The densities of states near the Fermi level of 8 crystals that contain tungsten are tabulated below. I obtained them from calculations with r2SCAN+rVV10, carried out in VASP. Before these calculations, all structures had been relaxed with r2SCAN. The mean atomic mass in the table is not a calculated result. It follows directly from the chemical formula.

```
crystal     structure  mean atomic mass (u)  DOS within 0.2 eV of the Fermi level (states/eV per atom)
Na2TiWO6       P4/mmm                 37.37                                                      0.065
K2TiWO6        P4/mmm                 40.59                                                      0.078
TaAl2W3Mo2         C2                122.29                                                      0.297
WSiC2             R3m                 58.99                                                      0.392
TaCrWN3          P3m1                 76.47                                                      0.424
Ta2W2Mo            Cm                165.11                                                      0.516
IrW              Pmma                188.03                                                      0.590
Co5RuW2          Amm2                 95.43                                                      0.848
```

- The density of states near the Fermi level ranges from 0.065 states/eV per atom for Na2TiWO6 to 0.848 states/eV per atom for Co5RuW2.
- Mean atomic mass and density of states near the Fermi level broadly move together. Most crystals with a higher mean atomic mass also have a higher density of states near the Fermi level.
- Not every crystal fits. Compared with TaCrWN3, TaAl2W3Mo2 has a higher mean atomic mass (122.29 u versus 76.47 u) but a lower density of states near the Fermi level (0.297 states/eV per atom versus 0.424 states/eV per atom).